This table covers 13 films with (11-20) faces. It gives their mean nearest-neighbour distance and surface energy, calculated with MACE-MPA-0. The program was MACE 0.3.16.

```json
[
  {"crystal": "AlGaO3(11-20)", "crystal structure": "R3m", "film": "9.2 Å", "mean nearest-neighbour distance (Å)": 1.8574, "surface energy (J/m²)": 1.25},
  {"crystal": "Ga5As4P(11-20)", "crystal structure": "R3m", "film": "4.0 Å", "mean nearest-neighbour distance (Å)": 2.4038, "surface energy (J/m²)": 0.55},
  {"crystal": "CoAg(11-20)", "crystal structure": "WC type", "film": "4.1 Å", "mean nearest-neighbour distance (Å)": 2.4739, "surface energy (J/m²)": 1.12},
  {"crystal": "AlGaSbAs(11-20)", "crystal structure": "P3m1", "film": "8.4 Å", "mean nearest-neighbour distance (Å)": 2.5302, "surface energy (J/m²)": 0.42},
  {"crystal": "MgSiO3(11-20)", "crystal structure": "R-3", "film": "7.2 Å", "mean nearest-neighbour distance (Å)": 1.7828, "surface energy (J/m²)": 1.28},
  {"crystal": "TaNbC2(11-20)", "crystal structure": "P-6m2", "film": "4.7 Å", "mean nearest-neighbour distance (Å)": 2.1275, "surface energy (J/m²)": 2.79},
  {"crystal": "ZrHfCO(11-20)", "crystal structure": "R3m", "film": "8.1 Å", "mean nearest-neighbour distance (Å)": 2.1907, "surface energy (J/m²)": 2.11},
  {"crystal": "NaCrSe2(11-20)", "crystal structure": "R-3m", "film": "5.7 Å", "mean nearest-neighbour distance (Å)": 2.5815, "surface energy (J/m²)": 0.61},
  {"crystal": "VCoP2(11-20)", "crystal structure": "P6_3/mmc", "film": "6.6 Å", "mean nearest-neighbour distance (Å)": 2.2436, "surface energy (J/m²)": 1.79},
  {"crystal": "TaSiC2(11-20)", "crystal structure": "R3m", "film": "9.6 Å", "mean nearest-neighbour distance (Å)": 1.9045, "surface energy (J/m²)": 1.64},
  {"crystal": "HfTiC2(11-20)", "crystal structure": "R-3m", "film": "9.6 Å", "mean nearest-neighbour distance (Å)": 2.1149, "surface energy (J/m²)": 3.21},
  {"crystal": "Al2O3(11-20)", "crystal structure": "R3m", "film": "6.0 Å", "mean nearest-neighbour distance (Å)": 1.7878, "surface energy (J/m²)": 1.03},
  {"crystal": "Ga2PN(11-20)", "crystal structure": "P3m1", "film": "3.6 Å", "mean nearest-neighbour distance (Å)": 1.9630, "surface energy (J/m²)": 0.32}
]
```

NaCrSe2(11-20) has the largest mean nearest-neighbour distance in the table, 2.5815 Å. MgSiO3(11-20) has the smallest mean nearest-neighbour distance, 1.7828 Å. There is no clear link between the surface energy and the mean nearest-neighbour distance in these data.